Films with (110) faces: density of states near the Fermi level and work function

Each row is one of 9 films with (110) faces. The columns give the density of states near the Fermi level and work function. These are calculated values, obtained with PBE+SOC in SIESTA. The crystal structures were relaxed with PBEsol before these calculations.

| crystal | crystal structure | film | DOS within 0.2 eV of the Fermi level (states/eV per atom) | work function (eV) |
|---|---|---|---|---|
| NaPb(110) | P4/mmm | 4.8 Å | 0.53 | 2.62 |
| TiBe2Ni3(110) | – | 11 Å, Ti at the surface | 0.72 | 2.63 |
| ZrHfRu2(110) | – | 9 Å, Zr at the surface | 0.72 | 3.77 |
| ZnBe2Ni3(110) | – | 11 Å, Zn at the surface | 0.31 | 3.87 |
| Be2GaNi3(110) | – | 11 Å, Ga at the surface | 0.37 | 3.97 |
| HfTiRu2(110) | – | 9 Å, Ti at the surface | 0.74 | 4.04 |
| HfRu(110) | – | 9 Å, Hf at the surface | 0.59 | 4.04 |
| HfAlRu2(110) | – | 9 Å, Al at the surface | 0.53 | 4.36 |
| BeNi(110) | – | 11 Å, Be at the surface | 0.42 | 5.10 |

Knowing the density of states near the Fermi level of a crystal here does not help predict its work function. The work function is largest for BeNi(110) and smallest for NaPb(110). The values are 5.10 eV and 2.62 eV.